## Bulk modulus, shear modulus and degree of spin polarisation near the Fermi level across a set of crystals of the Cu3Au type

The entries of the following table give the bulk modulus, shear modulus and degree of spin polarisation near the Fermi level of 6 crystals of the Cu3Au type, as computed with LDA in VASP.

| crystal | bulk modulus (GPa) | shear modulus (GPa) | degree of spin polarisation (%) |
|---|---|---|---|
| FeCo3 | 187.2 | 157.1 | 26.5 |
| FeNi3 | 248.5 | 115.0 | 62.0 |
| Ni3Pd | 239.8 | 100.1 | 71.8 |
| Fe3Ag | 151.7 | 81.1 | 2.2 |
| ZnFe3 | 204.0 | 73.2 | 26.3 |
| LiFe3 | 175.7 | 62.0 | 1.3 |

- The two ends of the range in degree of spin polarisation near the Fermi level are marked by Ni3Pd, with 71.8 %, and by LiFe3, with 1.3 %.
- On the whole, the degree of spin polarisation near the Fermi level follows the bulk modulus, with crystals of higher bulk modulus mostly showing a higher degree of spin polarisation near the Fermi level.
- Comparing FeNi3 with Ni3Pd shows a departure from the tendency: FeNi3 has the higher bulk modulus (248.5 GPa versus 239.8 GPa) but the lower degree of spin polarisation near the Fermi level (62.0 % versus 71.8 %).